Young's modulus and longitudinal speed of sound across crystals of space group P-4m2

What we had here were 17 crystals of space group P-4m2, and for each of them we calculated the Young's modulus and longitudinal speed of sound with MACE-MPA-0, using MACE.

```
crystal        Young's modulus (GPa)  longitudinal speed of sound (km/s)
Ga2PN                          92.92                                5.18
Fe3Co2Pd7                     207.10                                5.28
Lu2TaNbSi4O16                 244.03                                7.30
InAuSb2                        21.00                                2.74
Ge3C                          102.60                                5.64
Eu3LuCd2Hg2                    51.78                                2.68
CdFeTe2                        37.23                                3.32
Al3CuP2S2                      89.19                                6.74
Ta5NbSb2                      217.53                                5.08
In2PN                          71.06                                4.49
Al2PN                         138.46                                8.41
AlInBi2                        30.80                                2.77
Nb2Co3Ir3                     341.29                                5.72
TiCo8Mo3                      201.06                                5.56
SiSn3                          38.32                                3.62
Li4Cu2GeSb                     95.01                                4.69
HfFeNi                        184.77                                4.78
```

When we lined up Young's modulus against longitudinal speed of sound, the crystals with a higher Young's modulus mostly had a higher longitudinal speed of sound too, though not in every case. Ta5NbSb2 and Al3CuP2S2 were among the cases that broke the trend. With 217.53 GPa, Ta5NbSb2 had a Young's modulus that was higher than the 89.19 GPa of Al3CuP2S2, and still its longitudinal speed of sound of 5.08 km/s was lower than the 6.74 km/s of Al3CuP2S2. Likewise, when we put Fe3Co2Pd7 next to Al2PN, Fe3Co2Pd7 had the higher Young's modulus at 207.10 GPa compared with 138.46 GPa, but for longitudinal speed of sound it was the other way round from what the trend suggested, with 5.28 km/s for Fe3Co2Pd7 being lower than 8.41 km/s for Al2PN. When we split the table, the 3 crystals that contain indium averaged a longitudinal speed of sound of 3.33 km/s and the rest one of 5.29 km/s. Looking down the longitudinal speed of sound column, Al2PN came out on top with 8.41 km/s, while Eu3LuCd2Hg2 was at the other end with 2.68 km/s. Down the group, Al2PN 8.41 km/s, Ga2PN 5.18 km/s, In2PN 4.49 km/s, each step gave a smaller value of longitudinal speed of sound than the one before.